**Crystals that contain antimony compared by density, volume per atom and density of states near the Fermi level**

The table below lists the density, volume per atom and density of states near the Fermi level of 11 crystals that contain antimony, calculated with LDA in SIESTA. Calculations of this kind do not show whether all of these crystals can be made, and some exist only on paper.

\begin{tabular}{lrrrr}
\hline
crystal & structure & density (g/cm³) & volume per atom (Å³) & DOS within 0.2 eV of the Fermi level (states/eV per atom) \\
\hline
AlBSbAs & Pmm2 & 4.771 & 20.4 & 0.0 \\
AlSb & rock salt & 5.403 & 22.9 & 0.6 \\
In4Sb3N & P-4m2 & 6.191 & 28.1 & 0.2 \\
V6SbN2 & P312 & 6.556 & 12.8 & 0.8 \\
Ga3SbTe6 & R3m & 6.753 & 27.0 & 0.4 \\
GeSnSb2 & I-42d & 7.041 & 25.6 & 0.5 \\
TiGaSb & Fdd2 & 7.474 & 17.7 & 0.4 \\
CuSnSb & Pmn2\_1 & 7.682 & 21.9 & 0.4 \\
AuPb2SbTe5 & P3m1 & 8.514 & 29.7 & 0.7 \\
SrAg3AuSb2 & R3m & 9.386 & 21.5 & 0.2 \\
AuSnSb & Pmn2\_1 & 9.629 & 25.1 & 0.4 \\
\hline
\end{tabular}

In this set, knowing the density of a crystal says little about its density of states near the Fermi level. Of all entries, V6SbN2 has the highest density of states near the Fermi level at 0.8 states/eV per atom, while AlBSbAs has the lowest at 0.0 states/eV per atom.